For 9 crystals that contain gallium, the densities of states near the Fermi level were calculated with PBE, using SIESTA, and the results are collected in the following table. Unlike the other columns, the mean atomic mass is obtained from the formula alone and was not calculated.

```
crystal,structure,DOS within 0.2 eV of the Fermi level (states/eV per atom),mean atomic mass (u)
Ga2Ru3Sb2,C2/m,0.7,98.0
Ga2Cu2Pt,R3m,0.4,92.3
GaSb,I-4m2,0.4,95.7
LuGa3,Cu3Au type,0.4,96.0
Ga2CuPt,P4/mmm,0.3,99.5
GaCuSeS,P3m1,0.2,61.1
LiGa2AgSi2,P-3m1,0.2,51.7
Al2GaAs2N,P3m1,0.1,47.9
GaBAs2,P3m1,0.0,57.6
```

The highest density of states near the Fermi level in the table is found for Ga2Ru3Sb2, at 0.7 states/eV per atom, and the lowest density of states near the Fermi level for GaBAs2, at 0.0 states/eV per atom. As a rule, though not without exceptions, the density of states near the Fermi level is higher for those crystals whose mean atomic mass is higher. The trend does not hold for Ga2CuPt and Ga2Cu2Pt: although Ga2CuPt has the higher mean atomic mass of the two (99.5 u against 92.3 u), its density of states near the Fermi level of 0.3 states/eV per atom is lower than the 0.4 states/eV per atom of Ga2Cu2Pt.